Crystals of space group P-62m: density and mean nearest-neighbour distance

Let's look at 14 crystals of space group P-62m. We use VASP 6.6.1 with LDA to calculate their density and mean nearest-neighbour distance, and the table sums them up. The formula alone fixes the mean atomic mass, so that column needs no calculation.

| crystal | density (g/cm³) | mean nearest-neighbour distance (Å) | mean atomic mass (u) |
|---|---|---|---|
| Zr6FeTe2 | 7.89 | 2.76 | 95 |
| Zr6VTe2 | 7.68 | 2.80 | 95 |
| Zr6NiTe2 | 7.87 | 2.77 | 96 |
| MnNiP | 7.53 | 2.21 | 48 |
| ScRuGe | 7.84 | 2.56 | 73 |
| Rb5SeCl3 | 2.42 | 3.12 | 68 |
| B6AsN5 | 2.91 | 1.50 | 17 |
| YAlPt | 9.14 | 2.73 | 104 |
| CeInPt | 11.63 | 2.86 | 150 |
| K5SCl3 | 1.58 | 2.93 | 37 |
| K5SeCl3 | 1.73 | 2.98 | 42 |
| Pt2Ge | 17.07 | 2.47 | 154 |
| TiO | 5.39 | 1.98 | 32 |
| Mg2Sn | 4.15 | 3.09 | 56 |

Density and mean atomic mass tend to move together here: a higher density usually comes with a higher mean atomic mass. One exception shows up with TiO and Rb5SeCl3: TiO has the higher density (5.39 g/cm³ against 2.42 g/cm³), and still its mean atomic mass is lower, 32 u against 68 u.

Rb5SeCl3 loses on density to TiO despite its heavier atoms, because they are spread out more (46.62 Å³ per atom against 9.83 Å³). Density is mean atomic mass divided by volume per atom, and here the volume wins. We also see it for B6AsN5 compared with K5SCl3: B6AsN5 has the higher density, 2.91 g/cm³ to 1.58 g/cm³, while its mean atomic mass of 17 u is lower than the 37 u we get for K5SCl3. The volume per atom settles it: 39.09 Å³ for K5SCl3 and 9.97 Å³ for B6AsN5. Density divides the mean atomic mass by that volume, so even with heavier atoms, K5SCl3 ends up the less dense of the two. Pt2Ge has the highest density in the table, 17.07 g/cm³, and K5SCl3 has the lowest, 1.58 g/cm³.